## Calculated formation energy, density and mean nearest-neighbour distance for crystals that contain vanadium

Using VASP with PBEsol, we obtained the formation energy, density and mean nearest-neighbour distance of 10 crystals that contain vanadium, listed in the table below. Unlike the other columns, the mean atomic mass comes from the formula and not from the calculations.

| crystal | formation energy (eV/atom) | mean atomic mass (u) | density (g/cm³) | mean nearest-neighbour distance (Å) |
|---|---|---|---|---|
| TiVW2O8 (Cmm2) | −2.391 | 49.5 | 7.78 | 1.92 |
| Li2VCo3O8 (R-3m) | −1.710 | 26.4 | 4.87 | 1.89 |
| Hf4VN3 (P6_3/mmc) | −1.399 | 100.9 | 12.72 | 2.31 |
| TaVN2 (P321) | −1.269 | 65.0 | 10.52 | 2.00 |
| Li2VNiS4 (C2/m) | −0.919 | 31.5 | 3.56 | 2.35 |
| V3Ru (Cmcm) | −0.295 | 63.5 | 8.16 | 2.53 |
| VNi2 (Immm) | −0.264 | 56.1 | 8.48 | 2.49 |
| V2Co9W (R3m) | −0.189 | 68.0 | 10.59 | 2.42 |
| VAu4 (I4/m) | −0.015 | 167.8 | 17.11 | 2.80 |
| NbV (P4/nmm) | 0.049 | 71.9 | 7.84 | 2.66 |

In most pairs of crystals, the one with the higher formation energy also has the larger mean nearest-neighbour distance. Compare V2Co9W and V3Ru: the formation energy is −0.189 eV/atom for V2Co9W and −0.295 eV/atom for V3Ru, while the mean nearest-neighbour distance is 2.42 Å and 2.53 Å. Against the tendency, the mean nearest-neighbour distance of V2Co9W is smaller. The formation energy is highest for NbV at 0.049 eV/atom and lowest for TiVW2O8 at −2.391 eV/atom.